For 8 films that contain chlorine, I give the electron affinity and minimum direct gap below. These are calculated values, obtained with PBEsol as implemented in GPAW 26.7.0.

\begin{tabular}{lrrrr}
\hline
crystal & crystal structure & film & electron affinity (eV) & minimum direct gap (eV) \\
\hline
BaHCl(100) & P4/nmm & 6.5 Å & 1.293 & 3.5 \\
Li4BrCl3(010) & C2/m & 7.3 Å & 1.737 & 4.8 \\
CaCl2(110) & fluorite & 11.7 Å & 1.790 & 4.5 \\
CsTlICl(110) & P4mm & 13.7 Å & 2.038 & 2.8 \\
Na3YCl6(11-20) & R-3 & 14.1 Å & 2.474 & 4.6 \\
Ca2SbCl(11-20) & P3m1 & 11.4 Å & 2.762 & 1.3 \\
Rb2TiCl6(111) & Fm-3m & 5.7 Å & 4.439 & 2.3 \\
Si4Cl(111) & – & 13 Å, H-capped, Cl at the surface & 4.929 & 1.5 \\
\hline
\end{tabular}

I find the largest electron affinity for Si4Cl(111) (4.929 eV) and the smallest for BaHCl(100) (1.293 eV). The electron affinity and the minimum direct gap tend to move in opposite directions in this table. Compare Na3YCl6(11-20) with BaHCl(100): Na3YCl6(11-20) has the larger electron affinity (2.474 eV versus 1.293 eV), but a minimum direct gap (4.6 eV) that is larger than that of BaHCl(100) (3.5 eV).